Change in volume per atom, density of states near the Fermi level, substitution energy and distance to the site's neighbours for a set of yttrium-doped crystals

This table contains 10 yttrium-doped crystals and their change in volume per atom, density of states near the Fermi level, substitution energy and distance to the site's neighbours, each calculated with PBEsol in the unnamed code.

| crystal | crystal structure | defect | change in volume (%) | DOS within 0.4 eV of the Fermi level (states/eV per atom) | substitution energy (eV) | mean distance to neighbours (Å) |
|---|---|---|---|---|---|---|
| ScN | rock salt | Y-doped, cell of 54 atoms | 1.11 | 0.0 | 1.009 | 2.3086 |
| LuH2 | fluorite | Y-doped, cell of 24 atoms | 1.52 | 0.2 | −0.084 | 2.2018 |
| NbN | WC type | Y-doped, cell of 36 atoms | 1.39 | 0.3 | 1.227 | 2.3179 |
| La3Ag4Sn4 | Immm | Y-doped, cell of 33 atoms | −0.85 | 0.3 | 0.265 | 3.2228 |
| W | bcc | Y-doped, cell of 32 atoms | 1.32 | 0.4 | 1.959 | 2.8062 |
| ThSbTe | P4/nmm | Y-doped, cell of 24 atoms | −0.60 | 0.5 | −0.524 | 3.2183 |
| Hf2AgSb3 | P-4m2 | Y-doped, cell of 24 atoms | 1.82 | 0.5 | −0.786 | 3.0931 |
| Ru | hcp | Y-doped, cell of 36 atoms | 1.96 | 0.8 | 1.572 | 2.7619 |
| ThTc2Si2 | I4/mmm | Y-doped, +1.6% biaxial strain in the (001) plane, cell of 25 atoms | −0.31 | 0.9 | 0.372 | 3.2657 |
| La | hcp | Y-doped, +0.8% biaxial strain in the (0001) plane, cell of 36 atoms | −0.13 | 1.7 | 0.079 | 3.6644 |

As a rule, though with exceptions, the crystals with a higher density of states near the Fermi level also have a larger distance to the site's neighbours. Y-doped Ru and Y-doped La3Ag4Sn4 run against this tendency: Y-doped Ru has the higher density of states near the Fermi level (0.8 states/eV per atom against 0.3 states/eV per atom), yet its distance to the site's neighbours is smaller (2.7619 Å against 3.2228 Å). Of the crystals listed, Y-doped La has the largest distance to the site's neighbours (3.6644 Å) and Y-doped LuH2 the smallest distance to the site's neighbours (2.2018 Å).

The defects considered are neutral. Their energies are given relative to the pure elements as the source and sink of atoms.